Computed band gaps of crystals of space group R3m that contain sulfur

The data cover 8 crystals of space group R3m that contain sulfur. Their band gaps were computed in SIESTA at the LDA level. The crystal structures had been relaxed with PBE before these calculations. The mean atomic mass follows directly from the formula of each crystal.

| crystal | mean atomic mass (u) | band gap (eV) |
|---|---|---|
| Cd5SeS4 | 77 | 0.5 |
| AlCuS2 | 39 | 0.0 |
| MgZnSeS | 50 | 1.8 |
| Zn5SeS4 | 53 | 1.4 |
| SnPbSeS | 109 | 0.2 |
| ZnCdSeS | 72 | 0.9 |
| CuBS2 | 35 | 0.2 |
| Hg5SeS4 | 121 | 0.0 |

Consider the series Zn5SeS4 1.4 eV, Cd5SeS4 0.5 eV, Hg5SeS4 0.0 eV. One element moves down its group, and the band gap falls at every step. Knowing the band gap of a crystal here gives no clear hint about its mean atomic mass. A mean band gap of 1.4 eV holds for the 3 crystals that contain zinc. The remaining crystals give a mean of 0.2 eV.

The LDA band gaps tend to be smaller than measured band gaps.